The table covers 8 crystals of space group C2/c that contain oxygen. Its columns give the density, band gap and mean nearest-neighbour distance, computed with PBE in Quantum ESPRESSO. Mean atomic mass comes from the chemical formula alone. No calculation was needed for it.

```
crystal    density (g/cm³)  band gap (eV)  mean nearest-neighbour distance (Å)  mean atomic mass (u)
K2SiO3               2.275          2.761                                 1.99                  25.7
K2CO3                2.339          3.766                                 1.79                  23.0
K2GeO3               2.779          2.600                                 2.07                  33.1
CaMgSi2O6            3.150          4.998                                 1.75                  21.7
CdP2O6               3.671          3.913                                 1.61                  30.0
Zn3Sb2O8             4.555          1.452                                 1.91                  43.7
YMn2O4               4.735          0.694                                 2.02                  37.5
NaBiO2               6.809          1.194                                 2.22                  66.0
```

Here band gap and mean atomic mass mostly move in opposite directions. A larger band gap usually comes with a lower mean atomic mass. CdP2O6 is an exception. Its band gap is larger than that of K2SiO3 (3.913 eV against 2.761 eV). Yet its mean atomic mass is higher: 30.0 u against 25.7 u. Down one group of the periodic table the band gap falls step by step: K2CO3 3.766 eV, K2SiO3 2.761 eV, K2GeO3 2.600 eV. Of all the crystals here, CaMgSi2O6 has the largest band gap: 4.998 eV. At the other end sits YMn2O4, with 0.694 eV.

Volumes from PBE tend to be a little too large. So the densities are a little too low.